Calculations with PBE in the unnamed code gave the volumes per atom of 10 crystals that contain boron. The table shows the results. The mean atomic mass is not a calculated result. It follows from the formula.

```
crystal  structure  volume per atom (Å³)  mean atomic mass (u)
BP3           Aem2                  29.8                    26
ZrB3Se2       R-3m                  17.6                    47
Mg2B        I4/mmm                  15.3                    20
PtB5         F-43m                  14.1                    42
Re2B          Pnnm                  12.4                   128
Ta2B2O      P4/mmm                  11.8                    80
Si2B2C      P4/mmm                  10.7                    18
PdRu2B4       Immm                   9.6                    50
PdB3          R-3m                   9.1                    35
B2C            P-1                   7.6                    11
```

We find no clear link between the mean atomic mass and the volume per atom here. In this table, the volume per atom of BP3 is the largest, at 29.8 Å³. That of B2C is the smallest, at 7.6 Å³.

PBE typically overestimates volumes a little. As a result, densities are slightly low.